### Point defects in crystals that contain germanium: calculated defect formation energy and density of states near the Fermi level

This table gives the defect formation energy and density of states near the Fermi level for 11 point defects in crystals that contain germanium. The values come from calculations with PBEsol, done in GPAW.

| crystal | crystal structure | defect | defect formation energy (eV) | DOS within 0.4 eV of the Fermi level (states/eV per atom) |
|---|---|---|---|---|
| GeSn | wurtzite | Sn-on-Ge antisite, cell of 36 atoms | 0.020 | 0.09 |
| Ge2PbC3 | P3m1 | O interstitial, cell of 25 atoms | -1.280 | 0.11 |
| W2Si3Ge | Pm | W vacancy (next to 1 Ge and 9 Si), cell of 23 atoms | 3.020 | 0.14 |
| W3MoSi7Ge | Cm | W vacancy (site 1 of 3), cell of 35 atoms | 2.946 | 0.15 |
| SiGe2Pb | R3m | Pb-on-Si antisite, cell of 28 atoms | 0.189 | 0.16 |
| WSiGe | Cmcm | W vacancy, cell of 35 atoms | 2.179 | 0.16 |
| Si4Ge2SnC3 | R3m | Sn-on-Si antisite (site 3 of 4), cell of 30 atoms | 0.075 | 0.17 |
| Si2GeSn | P-6m2 | Sn vacancy, cell of 31 atoms | 1.508 | 0.23 |
| ZrPtGe2 | Pmn2_1 | Pt vacancy, cell of 31 atoms | 1.699 | 0.38 |
| CoNiGe4 | R-3m | Co vacancy, cell of 23 atoms | 1.538 | 0.44 |
| MnAlGe | P4/nmm | Mn-on-Al antisite, cell of 24 atoms | 0.942 | 0.58 |

Of all crystals in the table, the Mn-on-Al antisite in MnAlGe has the highest density of states near the Fermi level, at 0.58 states/eV per atom. The lowest density of states near the Fermi level belongs to the Sn-on-Ge antisite in GeSn, at 0.09 states/eV per atom. Knowing the density of states near the Fermi level of a crystal here says little about its defect formation energy. Among the crystals, 6 contain silicon. Their mean density of states near the Fermi level is 0.17 states/eV per atom, against 0.32 states/eV per atom for the rest. Only neutral defects are considered. Atoms removed or added are exchanged with the pure elements.